Listed below are 7 crystals of space group P-31m together with their lattice parameter a and density, as calculated with revTPSS using VASP. The column with the mean atomic mass is derived from the formula and not from any calculation.

| crystal | a (Å) | mean atomic mass (u) | density (g/cm³) |
|---|---|---|---|
| SrSb2O6 | 5.31 | 47 | 5.3 |
| CaSb2O6 | 5.28 | 42 | 5.1 |
| W2C | 5.20 | 127 | 17.1 |
| BaSb2O6 | 5.35 | 53 | 5.5 |
| HgAs2O6 | 4.92 | 50 | 7.0 |
| PbAs2O6 | 4.93 | 50 | 6.5 |
| PbSb2O6 | 5.34 | 61 | 6.8 |

The density and the mean atomic mass tend to rise together: where the density is higher, the mean atomic mass is mostly higher too. HgAs2O6 and BaSb2O6 run against this tendency. HgAs2O6 has the higher density of the two (7.0 g/cm³ and 5.5 g/cm³), while its mean atomic mass is lower (50 u and 53 u). BaSb2O6 has heavier atoms than HgAs2O6, yet it is less dense. Its volume per atom is 16.037 Å³ against 11.816 Å³, and this accounts for the difference. Among these crystals, W2C has the highest density, at 17.1 g/cm³, and CaSb2O6 the lowest, at 5.1 g/cm³.